We ran r2SCAN calculations in VASP 6.6.1 for 9 point defects in crystals that contain lanthanum, and the table shows the resulting defect formation energy and density of states near the Fermi level.

```
crystal,crystal structure,defect,defect formation energy (eV),DOS within 0.4 eV of the Fermi level (states/eV per atom)
LaC2,I4/mmm,"O interstitial, cell of 25 atoms",-3.016,0.3
LaAgSb2,P4/nmm,"La vacancy, cell of 31 atoms",5.363,0.4
La4InTe3,I4/mmm,"In interstitial, cell of 33 atoms",2.655,0.5
La2Al2I,P6_3/mmc,"I vacancy, cell of 29 atoms",4.199,0.5
NaLaNi4Si2,P-6m2,"Ni vacancy (site 2 of 2), cell of 31 atoms",0.644,0.6
La2Ni2Sn,P4/mbm,"Ni vacancy, cell of 29 atoms",0.215,0.7
La3Pt3Bi4,I-43d,"Pt-on-Bi antisite, cell of 40 atoms",0.846,0.7
Ca3La3Pb2,R-3m,"Ca-on-La antisite, cell of 32 atoms",0.185,0.7
Th3LaZn2,Fmm2,"Zn vacancy, cell of 23 atoms",1.268,1.1
```

If you compare density of states near the Fermi level with defect formation energy row by row, no consistent trend shows up. Among the crystals in the table, the Zn vacancy in Th3LaZn2 has the highest density of states near the Fermi level at 1.1 states/eV per atom, and the O interstitial in LaC2 has the lowest at 0.3 states/eV per atom. For the defect energies, the defects are neutral and atoms are taken from or returned to the pure elements.